15 crystals that contain niobium were calculated with PET-OMat-S in UPET 0.3.1. The table gives their density and mean nearest-neighbour distance. The mean atomic mass is derived from the composition alone, not from the calculations.

<table>
<tr><th>crystal</th><th>density (g/cm³)</th><th>mean nearest-neighbour distance (Å)</th><th>mean atomic mass (u)</th></tr>
<tr><td>Nb3Ag (Cu3Au type)</td><td>8.8</td><td>2.950</td><td>96.6</td></tr>
<tr><td>TaNb2W4 (Fmm2)</td><td>15.4</td><td>2.758</td><td>157.4</td></tr>
<tr><td>NbV (P2_1/m)</td><td>7.5</td><td>2.655</td><td>71.9</td></tr>
<tr><td>Nb2PtIrW4 (Pm)</td><td>16.6</td><td>2.601</td><td>163.6</td></tr>
<tr><td>Ta2Nb2AsP3 (C2)</td><td>9.0</td><td>2.549</td><td>89.4</td></tr>
<tr><td>Nb4Pt3P8 (P-4m2)</td><td>8.5</td><td>2.526</td><td>80.3</td></tr>
<tr><td>Ti3NbSi8 (Cm)</td><td>4.4</td><td>2.502</td><td>38.4</td></tr>
<tr><td>TiNbInC (P-6m2)</td><td>7.1</td><td>2.377</td><td>66.9</td></tr>
<tr><td>Nb4CN3 (P3m1)</td><td>7.8</td><td>2.214</td><td>53.2</td></tr>
<tr><td>NbCd2C2 (Imm2)</td><td>6.0</td><td>2.206</td><td>68.3</td></tr>
<tr><td>K2NbSbO6 (Pmm2)</td><td>4.9</td><td>2.153</td><td>38.9</td></tr>
<tr><td>ScNbCd2O6 (P4/mmm)</td><td>5.7</td><td>2.126</td><td>45.9</td></tr>
<tr><td>ZrNbCrN3 (I4mm)</td><td>7.1</td><td>2.095</td><td>46.4</td></tr>
<tr><td>Ta3NbV2N6 (P-6)</td><td>10.4</td><td>2.060</td><td>68.5</td></tr>
<tr><td>NbO2 (I4_1/amd)</td><td>5.6</td><td>2.040</td><td>41.6</td></tr>
</table>

Nb3Ag has the largest mean nearest-neighbour distance in the table, 2.950 Å, and NbO2 the smallest, 2.040 Å. Crystals with a larger mean nearest-neighbour distance mostly have a higher mean atomic mass as well. Counterexample: Ti3NbSi8, mean nearest-neighbour distance 2.502 Å, mean atomic mass 38.4 u, against Ta3NbV2N6, mean nearest-neighbour distance 2.060 Å, mean atomic mass 68.5 u. The mean nearest-neighbour distance is larger for Ti3NbSi8, the mean atomic mass lower.